## Calculated bulk modulus, mean nearest-neighbour distance and maximum zone-centre phonon frequency without LO shift of crystals that contain silver

This table contains 12 crystals that contain silver. Their bulk modulus, mean nearest-neighbour distance and maximum zone-centre phonon frequency without LO shift were computed in LAMMPS with EAM.

```
crystal	structure	bulk modulus (GPa)	mean nearest-neighbour distance (Å)	max. phonon at Γ, no LO shift (cm⁻¹)
CoCu2Ag	P2/m	126.1	2.6510	254.72
CoCuAg2	Ama2	124.7	2.6539	214.86
CoCuAg2	Pmm2	127.5	2.6792	212.83
Ag5Pt3	Pm	134.7	2.7303	190.17
AgAu3Pd4	C2/m	168.3	2.7925	179.37
AgAuPd2	C2/m	163.3	2.7937	187.50
AgAu3Pd2	C2/m	166.8	2.8211	167.35
ZrAlAg	Imma	120.0	2.8225	374.48
Ag7Pd	Pmm2	106.8	2.8344	173.66
AgAu4	C2/m	153.6	2.8505	145.31
Al7Ag	Fm-3m	88.2	2.8662	300.37
MgAg3	Cu3Au type	84.4	2.9510	274.53
```

Crystals with a higher bulk modulus tend to have a lower maximum zone-centre phonon frequency without LO shift. One exception is given by CoCuAg2 (Pmm2), whose bulk modulus (127.5 GPa) is higher than that of Ag7Pd (106.8 GPa) while its maximum zone-centre phonon frequency without LO shift (212.83 cm⁻¹) is higher than that of Ag7Pd (173.66 cm⁻¹). Of all entries, AgAu3Pd4 has the highest bulk modulus, at 168.3 GPa, while MgAg3 has the lowest, at 84.4 GPa. The mean bulk modulus is 163.0 GPa for the 4 crystals that contain gold and 114.0 GPa for all others.